Table of defect formation energy and outward shift of the neighbours for point defects in crystals that contain arsenic

The following table gives defect formation energy and outward shift of the neighbours for 10 point defects in crystals that contain arsenic. Each value is a calculated one. The method is PBEsol, and the program is VASP.

```
crystal      crystal structure                                                       defect  defect formation energy (eV)  mean outward shift of neighbours (Å)
GaIn4As5                   R3m                   In vacancy (site 2 of 4), cell of 29 atoms                           3.1                                  -0.4
AlAs               zinc blende                          Al-on-As antisite, cell of 32 atoms                           3.0                                   0.1
Al2Ga4As3P3               P3m1             P-on-Al antisite (next to 4 P), cell of 36 atoms                           2.7                                   0.0
Ga6Sb5As                    Pm                   Sb vacancy (site 4 of 5), cell of 23 atoms                           2.4                                  -0.3
AlGaIn2As4                 R3m  Al-on-As antisite (next to 1 Ga and 3 In), cell of 32 atoms                           2.0                                   0.0
Cd2SiGeAs4                 I-4            As-on-Cd antisite (site 1 of 2), cell of 32 atoms                           1.7                                   0.0
BaPd2AsP                P4/mmm                                  P vacancy, cell of 29 atoms                           1.7                                   0.0
CdAs2                   I4_122                          As-on-Cd antisite, cell of 24 atoms                           1.7                                   0.0
GaIn5As5P                 P3m1            As-on-In antisite (site 5 of 5), cell of 36 atoms                           1.6                                   0.0
CdPd5As                 P4/mmm                  Pd vacancy (12-fold site), cell of 27 atoms                           1.3                                   0.0
```

The In vacancy in GaIn4As5 has the highest defect formation energy in the table, 3.1 eV. The Pd vacancy in CdPd5As has the lowest, 1.3 eV. Knowing the outward shift of the neighbours of a crystal here says little about its defect formation energy. The 3 crystals that contain cadmium have a mean defect formation energy of 1.6 eV. The others have a mean of 2.4 eV.